# Calculated lattice parameter a and density of crystals of the Cu3Au type

The values in this table come from MACE-MPA-0 calculations in MACE 0.3.16 and cover the lattice parameter a and density of 6 crystals of the Cu3Au type. We take the mean atomic mass from the formula, not from the calculations.

| crystal | a (Å) | mean atomic mass (u) | density (g/cm³) |
|---|---|---|---|
| Ru3Sb | 3.9521 | 106.2 | 11.432 |
| LuAl3 | 4.1962 | 64.0 | 5.752 |
| LuGa3 | 4.2088 | 96.0 | 8.556 |
| LuIn3 | 4.5978 | 129.9 | 8.874 |
| CeSn3 | 4.7085 | 124.1 | 7.894 |
| LuTl3 | 4.7280 | 197.0 | 12.382 |

- The largest lattice parameter a belongs to LuTl3 (4.7280 Å), the smallest to Ru3Sb (3.9521 Å).
- A larger lattice parameter a tends to go with a higher mean atomic mass in this table.
- LuAl3 departs from this tendency: its lattice parameter a is larger than that of Ru3Sb (4.1962 Å against 3.9521 Å), yet its mean atomic mass is lower (64.0 u against 106.2 u).
- A close match in lattice parameter a (4.7085 Å for CeSn3, 4.7280 Å for LuTl3) comes with a clear difference in mean atomic mass (124.1 u for CeSn3, 197.0 u for LuTl3).